# Values of effective electron mass and minimum direct gap for crystals that contain chlorine

Values of effective electron mass and minimum direct gap are given for 6 crystals that contain chlorine. They were obtained from PBEsol calculations run in Elk. Before the calculations reported here, each structure was relaxed using PBE.

```
crystal            electron mass (mₑ)  minimum direct gap (eV)
Ag3BrCl2 (P-6m2)                0.223                      0.6
Be2InN2Cl (P-6m2)               0.248                      0.8
LiAuCl2 (P3m1)                  0.343                      1.2
NaLiCl2 (P4/mmm)                0.423                      5.2
Pb2BrClF2 (P4mm)                0.444                      2.9
Li3BrCl2 (P-6m2)                0.458                      4.5
```

The effective electron mass is largest for Li3BrCl2 and smallest for Ag3BrCl2, at 0.458 mₑ and 0.223 mₑ respectively. A larger minimum direct gap mostly goes with a larger effective electron mass in these crystals. A deviation: NaLiCl2 has minimum direct gap 5.2 eV and effective electron mass 0.423 mₑ, while Pb2BrClF2 has minimum direct gap 2.9 eV and effective electron mass 0.444 mₑ. Although the minimum direct gap of NaLiCl2 is larger, its effective electron mass is smaller. Within the table, the 3 crystals that contain lithium show a mean effective electron mass of 0.408 mₑ, compared with 0.305 mₑ for those that do not.